## Calculated minimum direct gap, lattice parameter c and volume per atom of crystals of space group I-42d

For 8 crystals of space group I-42d, the minimum direct gap, lattice parameter c and volume per atom were calculated with PBE+D3(BJ) using Quantum ESPRESSO and are given below.

```
crystal  minimum direct gap (eV)   c (Å)  volume per atom (Å³)
SiS2                       2.992   8.767                  21.2
ZnCl2                      3.971  10.358                  24.3
SiSnC2                     1.306   9.250                  12.9
GaCuTe2                    0.371  11.991                  27.1
SnS2                       1.576  10.505                  26.4
GeSiC2                     1.542   8.917                  11.1
GaCuSe2                    0.164  11.094                  21.7
GaCuS2                     0.848  10.496                  18.4
```

A general tendency is observed for the lattice parameter c and the volume per atom to rise together. An exception is formed by SiSnC2 and SiS2: SiSnC2 has the larger lattice parameter c (9.250 Å against 8.767 Å), yet its volume per atom is smaller (12.9 Å³ against 21.2 Å³). A steady rise of the volume per atom is found along the series GaCuS2 18.4 Å³, GaCuSe2 21.7 Å³, GaCuTe2 27.1 Å³, where only one element changes down a group.